# Table of band gap, ionisation energy and electron affinity for sheets that contain chlorine

We calculated the band gap, ionisation energy and electron affinity of 6 sheets that contain chlorine. The method was rev-vdW-DF2, and the program was CP2K 2026.2. The results are in the table.

```
crystal            form  band gap (eV)  ionisation energy (eV)  electron affinity (eV)
HfTiN2Cl2      2 layers            1.2                    6.61                     5.4
NbS2Cl2        2 layers            1.5                    5.75                     4.3
ZnCdCl4    single layer            4.0                    8.06                     4.1
ZnCl2          2 layers            4.2                    7.98                     3.8
Mg3Br4Cl2  single layer            4.9                    8.17                     3.2
MgCl2      single layer            5.9                    8.83                     3.0
```

Ranking by electron affinity and ranking by band gap were exact opposites. MgCl2 had the largest band gap in the table, 5.9 eV. HfTiN2Cl2 had the smallest, 1.2 eV.